This section treats 9 crystals of space group P3m1. The table gives their basal-plane Drude plasma energy, elastic constant C12, longitudinal speed of sound and product of resistivity and mean free path, each computed with PBEsol in VASP.

| crystal | basal-plane Drude plasma energy (eV) | C12 (GPa) | longitudinal speed of sound (km/s) | resistivity × mean free path (×10⁻¹⁶ Ω m²) |
|---|---|---|---|---|
| ZrNbCN | 3.049 | 167 | 8.089 | 21.63 |
| TaMo2CN2 | 4.341 | 192 | 7.682 | 13.35 |
| WMoB | 4.935 | 152 | 6.337 | 10.19 |
| TaWC | 5.521 | 147 | 5.741 | 11.03 |
| AlCuIr | 5.913 | 132 | 5.116 | 10.29 |
| TiCuAg | 5.310 | 99 | 4.511 | 9.20 |
| HfWSi | 3.758 | 119 | 4.170 | 18.62 |
| InAuPdSb | 6.334 | 101 | 3.722 | 13.25 |
| InAg2Au | 6.804 | 94 | 3.409 | 12.74 |

On the whole, the longitudinal speed of sound grows with the elastic constant C12, although the trend admits exceptions. One exception concerns TaMo2CN2 and ZrNbCN: TaMo2CN2 has the higher elastic constant C12, 192 GPa compared with 167 GPa, but its longitudinal speed of sound, 7.682 km/s, is lower than the 8.089 km/s of ZrNbCN. Among these crystals, TaMo2CN2 has the highest elastic constant C12, 192 GPa, and InAg2Au the lowest, 94 GPa. If we separate the 3 crystals that contain carbon from the rest, their mean elastic constant C12 is 169 GPa, against 116 GPa for the remainder.